Defect formation energy and density of states near the Fermi level of 13 point defects in crystals that contain nitrogen, from PBEsol calculations in the unnamed code.

```
crystal,crystal structure,defect,defect formation energy (eV),DOS within 0.4 eV of the Fermi level (states/eV per atom)
Ti6NO2,P-31m,"O vacancy, cell of 26 atoms",5.666,0.693
Zr2TaNb5N5,Pmm2,"N vacancy (site 4 of 5), cell of 25 atoms",3.059,0.606
Hf3N2,R-3m,"Hf vacancy (6-fold site), cell of 34 atoms",1.034,0.488
ZrCr2N3,I4/mmm,"N vacancy (next to 5 Cr and 1 Zr), cell of 23 atoms",1.548,0.419
Ca4In2N,I4_1/amd,"C interstitial, cell of 29 atoms",2.185,0.374
Zr3Ti4N7,C2/m,"Ti vacancy (site 2 of 2), cell of 41 atoms",3.360,0.355
TiNbCN,C2/m,"N-on-C antisite, cell of 32 atoms",-1.481,0.352
Zr2HfTi3N6,Cm,"Zr vacancy (site 2 of 2), cell of 35 atoms",3.031,0.335
Nb2WCN2,Amm2,"N vacancy (next to 2 Nb and 4 W), cell of 29 atoms",3.893,0.334
HfTi3CN3,R3m,"Hf vacancy, +4.5% biaxial strain in the (0001) plane, cell of 31 atoms",3.864,0.319
Hf2Ti4C3N3,Cm,"Ti-on-Hf antisite (next to 4 C and 2 N), cell of 24 atoms",-0.006,0.306
Y2Sc3N5,R-3m,"Y vacancy, cell of 39 atoms",8.807,0.275
InN,rock salt,"N vacancy, cell of 31 atoms",1.323,0.089
```

- The Y vacancy in Y2Sc3N5 has the highest defect formation energy (8.807 eV), and the N-on-C antisite in TiNbCN has the lowest defect formation energy (-1.481 eV).
- No clear link between defect formation energy and density of states near the Fermi level appears here.
- The N vacancy in Zr2TaNb5N5 and the Zr vacancy in Zr2HfTi3N6 have nearly the same defect formation energy (3.059 eV, 3.031 eV) but clearly different density of states near the Fermi level (0.606 states/eV per atom, 0.335 states/eV per atom).